# Crystals of space group Cmmm that contain oxygen compared by density, minimum direct gap and volume per atom

CP2K 2026.2 calculations with rev-vdW-DF2 gave the density, minimum direct gap and volume per atom of the 9 crystals of space group Cmmm that contain oxygen in the table. Mean atomic masses come from the chemical formulas, not from the calculations.

```
crystal  density (g/cm³)  minimum direct gap (eV)  mean atomic mass (u)  volume per atom (Å³)
Si3GeO8            4.688                    3.494                 23.74                 8.409
SiGeO4             5.185                    2.800                 27.45                 8.791
HfSiO4             7.365                    2.017                 45.10                10.168
Ti3GeO8            4.601                    1.407                 28.69                10.352
ZrSiO4             4.841                    1.413                 30.55                10.480
Hf3GeO8            8.699                    2.350                 61.34                11.709
GeSn3O8            6.441                    0.350                 46.40                11.962
HfSnO4             7.940                    2.168                 60.20                12.590
ZrHfO4             7.317                    3.502                 55.62                12.622
```

The volume per atom ranges from 8.409 Å³ for Si3GeO8 to 12.622 Å³ for ZrHfO4. Sorting by mean atomic mass roughly sorts by volume per atom as well, with larger volumes per atom mostly among crystals of higher mean atomic mass. The tendency fails for Hf3GeO8 compared with ZrHfO4. Its mean atomic mass is higher (61.34 u against 55.62 u), but its volume per atom is smaller (11.709 Å³ against 12.622 Å³). Crystals that contain silicon (4 in the table) average 9.462 Å³ in volume per atom, while the others average 11.847 Å³.